**Calculated volume per atom and density for crystals that contain hafnium**

The values in this table were calculated, not taken from elsewhere: volume per atom and density for 8 crystals that contain hafnium, from PBE runs in SIESTA. The mean atomic mass was derived from the formula rather than from the runs.

| crystal | structure | volume per atom (Å³) | mean atomic mass (u) | density (g/cm³) |
|---|---|---|---|---|
| HfPtSi | Pnma | 16.335 | 134 | 13.6 |
| Hf2NiRu | P4/mmm | 16.692 | 129 | 12.9 |
| HfS2 | P4_2/nmc | 20.511 | 81 | 6.5 |
| BaZrHfPbO6 | Pmm2 | 14.892 | 71 | 7.9 |
| HfMo2N3 | P-3m1 | 10.785 | 69 | 10.6 |
| Zr4HfN5 | Immm | 12.142 | 61 | 8.4 |
| Zr7HfC5N3 | Cm | 12.703 | 57 | 7.5 |
| HfGe2N4 | Pm | 14.384 | 54 | 6.3 |

The volume per atom ranged from 10.785 Å³ for HfMo2N3 up to 20.511 Å³ for HfS2. Crystals with a higher mean atomic mass mostly had a larger volume per atom as well.

HfMo2N3 and HfGe2N4 did not fit this. The mean atomic mass of HfMo2N3 was higher (69 u against 54 u), but its volume per atom was smaller, 10.785 Å³ against 14.384 Å³. The 4 crystals that contain nitrogen had a mean volume per atom of 12.503 Å³, against 17.108 Å³ for the rest.